Using Quantum ESPRESSO 7.5 at the PBE level, we calculated the mean nearest-neighbour distance, band gap and formation energy of 9 crystals of space group Cm. The values are listed below.

| crystal | mean nearest-neighbour distance (Å) | band gap (eV) | formation energy (eV/atom) |
|---|---|---|---|
| GaIn2As3 | 2.57 | 0.0 | -0.2586 |
| ZnHg2Se2S | 2.48 | 0.0 | -0.3488 |
| Ga5AsP4 | 2.39 | 1.2 | -0.4113 |
| Al2GaInP4 | 2.40 | 1.6 | -0.4706 |
| Ni7PtSi8 | 2.30 | 0.0 | -0.5051 |
| KAgN2O4 | 1.56 | 2.2 | -0.5529 |
| Cd4Se3S | 2.63 | 0.6 | -0.6195 |
| YScAlGaN4 | 2.03 | 1.5 | -1.0674 |
| ZrTa2HgO8 | 1.99 | 1.7 | -2.4613 |

There is a general tendency for the mean nearest-neighbour distance to fall as the band gap rises: a larger band gap mostly goes with a smaller mean nearest-neighbour distance. The trend does not hold everywhere. Compare Al2GaInP4 and Ni7PtSi8, with a band gap of 1.6 eV and 0.0 eV respectively. Although Al2GaInP4 has the larger band gap, its mean nearest-neighbour distance of 2.40 Å is larger than the 2.30 Å found for Ni7PtSi8. Another pair that breaks the pattern is Cd4Se3S and ZnHg2Se2S. Although Cd4Se3S has the larger band gap, at 0.6 eV compared with 0.0 eV, its mean nearest-neighbour distance of 2.63 Å is larger than that of ZnHg2Se2S, which is 2.48 Å. Of the crystals in the table, Cd4Se3S has the largest mean nearest-neighbour distance (2.63 Å) and KAgN2O4 the smallest mean nearest-neighbour distance (1.56 Å).